### Calculated ionisation energy and minimum direct gap for films with (110) faces

The table lists ionisation energy and minimum direct gap for 10 films with (110) faces. All values were calculated with WC in PySCF. These calculations start from structures relaxed with PBEsol.

```
crystal        crystal structure                     film  ionisation energy (eV)  minimum direct gap (eV)
Rb2IBr(110)               P4/mmm                   17.7 Å                   5.756                      4.0
HgS(110)                       –   12 Å, S at the surface                   5.525                      0.5
CsCl(110)              CsCl type                    8.6 Å                   5.372                      4.4
Hg3SeS2(110)                   –  12 Å, Se at the surface                   5.263                      0.4
CuCl(110)                      –   9 Å, Cl at the surface                   5.213                      1.1
AlCuTe2(110)               I-42d                    4.2 Å                   5.119                      1.7
Pb5TeSe4(110)               C2/m                    8.2 Å                   4.635                      0.9
Cu5I2Cl3(110)                  –    9 Å, I at the surface                   4.467                      0.8
SiGe(110)            zinc blende          5.9 Å, H-capped                   4.419                      1.5
CsKSe(110)          half-Heusler                   11.3 Å                   3.146                      1.8
```

No clear trend links the ionisation energy to the minimum direct gap here. Of the crystals listed, 3 contain selenium. On average, their ionisation energy is 4.348 eV. For the others it is 5.124 eV. The highest ionisation energy belongs to Rb2IBr(110), at 5.756 eV. The lowest belongs to CsKSe(110), at 3.146 eV.